**Mean nearest-neighbour distance and shear modulus of crystals that contain zinc**

The rows hold 10 crystals that contain zinc. Their mean nearest-neighbour distance and shear modulus are calculated values, obtained with Stillinger-Weber in LAMMPS. Mean atomic masses follow from the formulas. They are not results of the calculations.

```
crystal      structure  mean nearest-neighbour distance (Å)  mean atomic mass (u)  shear modulus (GPa)
Zn7HgSe2S6          Cm                                 2.38                  63.0                   31
Zn3CdS4          P-43m                                 2.38                  54.6                   36
Zn2Cd2SeS3        Fmm2                                 2.43                  66.3                   35
Zn2Cd4SeS5        P3m1                                 2.44                  68.3                   38
Zn5CdTe3Se3       P3m1                                 2.53                  88.3                   28
ZnHg2Se3         I-4m2                                 2.55                 117.2                   21
Zn4HgTe5          Imm2                                 2.66                 110.0                   19
Zn4HgTe5           I-4                                 2.66                 110.0                   19
Zn2CdTe3          P3m1                                 2.66                 104.3                   21
ZnCdHgTe3           P1                                 2.70                 126.9                   18
```

No crystal in the table exceeds Zn2Cd4SeS5 in shear modulus, at 38 GPa. None falls below ZnCdHgTe3, at 18 GPa. Sort the rows by shear modulus, and the mean nearest-neighbour distance mostly falls. One exception is Zn2Cd4SeS5. Its shear modulus is higher than that of Zn7HgSe2S6, 38 GPa against 31 GPa. Yet its mean nearest-neighbour distance is larger, 2.44 Å against 2.38 Å. Averaged over the 4 crystals that contain sulfur, the shear modulus is 35 GPa. Over all other crystals it is 21 GPa.